### Calculated Poisson's ratio, transverse speed of sound and Young's modulus of crystals of two elements

We ran MACE-MPA-0 calculations in MACE for 9 crystals of two elements and report their Poisson's ratio, transverse speed of sound and Young's modulus in the following table.

```
crystal   structure  Poisson's ratio  transverse speed of sound (km/s)  Young's modulus (GPa)
Fe4B3          C2/c           0.2440                               4.4                 342.55
CoTc           C2/m           0.3234                               3.2                 286.11
NiMo3         Pm-3n           0.3476                               3.1                 255.01
W2P3          P-6m2           0.3402                               2.9                 216.14
LuGa3    Cu3Au type           0.2444                               2.3                 109.62
ZnO        wurtzite           0.3613                               2.7                 109.23
CuAu         P4/mmm           0.3829                               1.5                  92.43
CuAg         P2_1/m           0.3617                               1.8                  82.30
LuAl5        P6/mmm           0.3603                               2.3                  66.08
```

The Young's modulus ranges from 66.08 GPa for LuAl5 to 342.55 GPa for Fe4B3. As a rule, the transverse speed of sound tends to be higher where the Young's modulus is higher. An example that does not fit is CuAu, whose Young's modulus (92.43 GPa) is higher than that of LuAl5 (66.08 GPa), although its transverse speed of sound (1.5 km/s) is lower than that of LuAl5 (2.3 km/s).